We consider 7 sheets that contain sulfur. For each of them, ionisation energy, minimum direct gap and electron affinity were calculated with rSCAN, using GPAW. The geometries used here come from an earlier relaxation with r2SCAN.

```
crystal    ionisation energy (eV)  minimum direct gap (eV)  electron affinity (eV)
NbS2Cl2                       6.0                     1.94                     4.1
HfSn3S8                       7.0                     1.62                     5.9
Zr3TeSeS4                     6.2                     1.50                     5.2
ZrS2                          6.9                     2.01                     5.3
Zr2Se3S                       6.1                     0.98                     5.2
Hf3TeSeS4                     6.1                     1.70                     5.0
VReS4                         5.9                     1.39                     4.7
```

For HfSn3S8 the ionisation energy is 7.0 eV, the highest value in the table. For VReS4 it is 5.9 eV, the lowest value. A tendency appears when we sort by the ionisation energy. As the ionisation energy becomes higher, the electron affinity mostly becomes larger. NbS2Cl2 and VReS4 run against this tendency. Although NbS2Cl2 has the higher ionisation energy (6.0 eV, compared with 5.9 eV for VReS4), its electron affinity of 4.1 eV is smaller than the 4.7 eV of VReS4.